Results for crystals with the zinc-blende structure: bulk modulus, mean nearest-neighbour distance and band gap

For 10 crystals with the zinc-blende structure, the table shows the bulk modulus, mean nearest-neighbour distance and band gap. These were obtained from optB86b-vdW calculations in VASP.

| crystal | bulk modulus (GPa) | mean nearest-neighbour distance (Å) | band gap (eV) |
|---|---|---|---|
| CdTe | 39 | 2.8388 | 0.563 |
| InSb | 40 | 2.8480 | 0.000 |
| GaSb | 48 | 2.6683 | 0.000 |
| SiGe | 76 | 2.4249 | 0.587 |
| AlP | 85 | 2.3767 | 1.614 |
| InN | 128 | 2.1740 | 0.000 |
| ScN | 146 | 2.1085 | 2.390 |
| GaN | 181 | 1.9574 | 1.673 |
| AlN | 199 | 1.9006 | 3.343 |
| SiC | 215 | 1.8939 | 1.406 |

Along AlN 3.343 eV, GaN 1.673 eV, InN 0.000 eV, one element is replaced by the next one down its group. Each step lowers the band gap. The table shows an inverse link. A larger mean nearest-neighbour distance mostly comes with a smaller band gap. ScN does not fit the pattern when set beside SiC. Its mean nearest-neighbour distance is larger (2.1085 Å against 1.8939 Å). Its band gap is larger (2.390 eV against 1.406 eV). For AlN and SiC, the mean nearest-neighbour distance is nearly the same, 1.9006 Å against 1.8939 Å. The band gap differs clearly, 3.343 eV against 1.406 eV. The band gap averages 1.852 eV over the 4 crystals that contain nitrogen. Over the rest it averages 0.695 eV.